The table below lists the gap between filled and empty levels and change in volume per atom of 16 point defects in crystals that contain germanium, all calculated with HSE06 in the unnamed code.

| crystal | crystal structure | defect | gap between filled and empty levels (eV) | change in volume (%) |
|---|---|---|---|---|
| Sc2Ge2O7 | C2/m | Si-doped, cell of 33 atoms | 6.484 | −1.426 |
| MgGeO3 | R-3 | 16.7% S | 4.503 | 21.260 |
| Ga4GeO8 | C2/m | S-doped, cell of 39 atoms | 3.777 | 1.530 |
| GeO2 | P4_2/mnm | Pt-doped, cell of 24 atoms | 3.541 | 2.066 |
| Ge3N4 | P6_3/m | Mn-doped, cell of 42 atoms | 1.538 | 0.134 |
| CdGeP2 | I-42d | V-doped, cell of 32 atoms | 0.960 | −0.071 |
| MgGeN2 | Pna2_1 | Bi-doped, cell of 32 atoms | 0.957 | 3.953 |
| GeTe | R3m | 6.25% Fe | 0.832 | −1.381 |
| Ge | P6_3/mmc | 3.12% Li | 0.000 | 0.627 |
| CdCu2GeS4 | Pmn2_1 | Ag-doped, cell of 32 atoms | 0.000 | −0.613 |
| ZnCu2GeSe4 | I-42m | As-doped, cell of 32 atoms | 0.000 | −0.178 |
| In2GeTe | I-42d | Sb-doped, cell of 32 atoms | 0.000 | 2.300 |
| Al6Ge5 | R-3c | As-doped, cell of 66 atoms | 0.000 | −0.006 |
| Na2Ge3P3 | C2/m | Ba-doped, cell of 32 atoms | 0.000 | 2.359 |
| ZnGeO3 | R3c | Ga-doped, cell of 40 atoms | 0.000 | 2.023 |
| ZnGeP2 | I-42d | Ga-doped, cell of 40 atoms | 0.000 | 0.249 |

Of the crystals in the table, MgGeO3 with 16.7% S has the largest change in volume per atom, at 21.260 %, and Si-doped Sc2Ge2O7 has the smallest, at −1.426 %. Sorting the table by gap between filled and empty levels does not put the change in volume per atom into any recognisable order.